In the following table, 9 crystals that contain oxygen are compared by their band gap and mean nearest-neighbour distance. These values come from calculations with r2SCAN+rVV10 in VASP. Unlike the other columns, the mean atomic mass was not calculated in the runs but simply worked out from the formula.

| crystal | structure | mean atomic mass (u) | band gap (eV) | mean nearest-neighbour distance (Å) |
|---|---|---|---|---|
| SeO2 | Aea2 | 37.0 | 1.5 | 1.6350 |
| ZnCuO2 | P4mm | 40.2 | 0.0 | 1.9499 |
| ZrHfTiGeO8 | P222 | 43.2 | 3.3 | 1.8823 |
| W2MoO9 | P-3m1 | 50.6 | 0.6 | 1.8967 |
| LaAgO3 | cubic perovskite | 59.0 | 0.0 | 2.1919 |
| CdSn5O6 | Cm | 66.8 | 0.4 | 2.1733 |
| V2AlO4 | spinel | 27.6 | 0.0 | 1.8676 |
| NaCNO | R3m | 16.3 | 4.9 | 1.4983 |
| BaSrPb2O6 | P4mm | 73.5 | 0.0 | 2.2851 |

In most cases, a crystal with a larger band gap has a smaller mean nearest-neighbour distance. CdSn5O6 and V2AlO4 go against this tendency. CdSn5O6 has the larger band gap of the two (0.4 eV against 0.0 eV), but its mean nearest-neighbour distance (2.1733 Å) is larger than that of V2AlO4 (1.8676 Å).